Computed Young's modulus, Poisson's ratio and mean nearest-neighbour distance for crystals of space group C2/m

For 7 crystals of space group C2/m I have computed the Young's modulus, Poisson's ratio and mean nearest-neighbour distance with PET-MAD-S 1.6, using UPET. The results are collected in the table below.

| crystal | Young's modulus (GPa) | Poisson's ratio | mean nearest-neighbour distance (Å) |
|---|---|---|---|
| Pb3SeS2 | 66 | 0.29 | 2.99 |
| In4TeS3 | 41 | 0.25 | 2.58 |
| Y2ScInN4 | 260 | 0.24 | 2.33 |
| Y2Sc3N5 | 326 | 0.17 | 2.27 |
| Ti3CN2 | 413 | 0.23 | 2.11 |
| GaCo2CuO4 | 229 | 0.29 | 1.91 |
| Cd2As2O7 | 101 | 0.34 | 1.78 |

The highest Poisson's ratio in the table belongs to Cd2As2O7 and the lowest to Y2Sc3N5. By and large, Young's modulus and Poisson's ratio run against each other in this table. A counterexample: Cd2As2O7 (Young's modulus 101 GPa, Poisson's ratio 0.34) and In4TeS3 (Young's modulus 41 GPa, Poisson's ratio 0.25). The Young's modulus of Cd2As2O7 is higher, yet its Poisson's ratio is higher.